The table below has 8 crystals that contain tellurium in it. The columns are minimum direct gap and formation energy. None of it is measured. It all comes from optB88-vdW runs in CP2K.

| crystal | structure | minimum direct gap (eV) | formation energy (eV/atom) |
|---|---|---|---|
| BiSbTe2Se | R3m | 0.16 | -0.239 |
| WTeSe | P6_3mc | 1.15 | -0.264 |
| Sn4PbTe5 | I4/mmm | 0.38 | -0.336 |
| Zn3PbTe4 | P3m1 | 1.13 | -0.382 |
| W2Mo2TeSe7 | Pm | 1.05 | -0.528 |
| MoTeS | R3m | 1.27 | -0.580 |
| LaTlTe2 | R-3m | 1.62 | -1.188 |
| Ba4Te3S | Pm-3m | 1.65 | -1.953 |

Put the formation energy next to the minimum direct gap. Mostly, when one goes up, the other goes down. Here's an exception. The formation energy of WTeSe, -0.264 eV/atom, is higher than the -0.528 eV/atom of W2Mo2TeSe7. Even so, the minimum direct gap of WTeSe is larger: 1.15 eV, where W2Mo2TeSe7 has 1.05 eV. The formation energy runs from -1.953 eV/atom for Ba4Te3S up to -0.239 eV/atom for BiSbTe2Se.